**Calculated volume per atom and density of crystals that contain caesium**

The following 8 crystals that contain caesium were calculated with SevenNet-0 in SevenNet, and the table gives their volume per atom and density. The mean atomic mass is not a calculated quantity. It follows directly from the chemical formula.

<table>
<tr><th>crystal</th><th>structure</th><th>volume per atom (Å³)</th><th>mean atomic mass (u)</th><th>density (g/cm³)</th></tr>
<tr><td>CsKINO8</td><td>I-4m2</td><td>19.0</td><td>36.7</td><td>3.22</td></tr>
<tr><td>CsNdTi2O6</td><td>P4/mmm</td><td>12.7</td><td>46.9</td><td>6.14</td></tr>
<tr><td>CsLiTa2O6</td><td>P4/mmm</td><td>13.3</td><td>59.8</td><td>7.45</td></tr>
<tr><td>Cs2Ga2SO3</td><td>R-3m</td><td>22.6</td><td>60.7</td><td>4.45</td></tr>
<tr><td>CsCu2Cl3</td><td>Cmcm</td><td>27.1</td><td>61.1</td><td>3.75</td></tr>
<tr><td>Cs3YbF6</td><td>Fm-3m</td><td>24.4</td><td>68.6</td><td>4.67</td></tr>
<tr><td>CsTaS3</td><td>P6_3mc</td><td>29.9</td><td>82.0</td><td>4.56</td></tr>
<tr><td>Cs2Pd3Se4</td><td>Fmmm</td><td>30.6</td><td>100.1</td><td>5.44</td></tr>
</table>

There is a tendency for the mean atomic mass to be higher in crystals whose volume per atom is larger, with some exceptions. The tendency does not hold for CsKINO8 compared with CsNdTi2O6. With a larger volume per atom (19.0 Å³, against 12.7 Å³ for CsNdTi2O6), CsKINO8 has a lower mean atomic mass, 36.7 u against 46.9 u.